Overview of the calculated net spin moment per atom and degree of spin polarisation near the Fermi level of crystals that contain iron

The table reports net spin moment per atom and degree of spin polarisation near the Fermi level for 10 crystals that contain iron. These values were not measured but calculated, with LDA in SIESTA 5.4.2. Prior to these calculations, the structures were relaxed with PBEsol. No calculation is required for the mean atomic mass, which is determined by the formula.

| crystal | structure | mean atomic mass (u) | net moment per atom (μB) | degree of spin polarisation (%) |
|---|---|---|---|---|
| Fe3Co2 | Fmmm | 57.08 | 2.1 | 32.1 |
| Fe4Ni | Fmmm | 56.41 | 1.9 | 11.3 |
| MnFeCo5Pt | Pmmm | 75.07 | 1.2 | 21.0 |
| FePb | P6/mmm | 131.52 | 1.1 | 32.0 |
| MnFePd6 | P4/mmm | 93.66 | 1.1 | 10.5 |
| FeCoB | Fmmm | 41.86 | 0.9 | 21.5 |
| MnFeBi2O6 | R3 | 62.47 | 0.7 | 98.4 |
| KMnFeAs2 | Cmme | 59.95 | 0.5 | 49.3 |
| FeNiAsBr | P3m1 | 67.34 | 0.5 | 36.3 |
| TiVFe2 | P4/mmm | 52.62 | 0.1 | 42.6 |

Crystals with a higher degree of spin polarisation near the Fermi level tend to have a smaller net spin moment per atom. An exception to this tendency is provided by Fe3Co2 and MnFePd6: Fe3Co2 has the higher degree of spin polarisation near the Fermi level of the two (32.1 % against 10.5 %), yet its net spin moment per atom (2.1 μB) is larger than that of MnFePd6 (1.1 μB).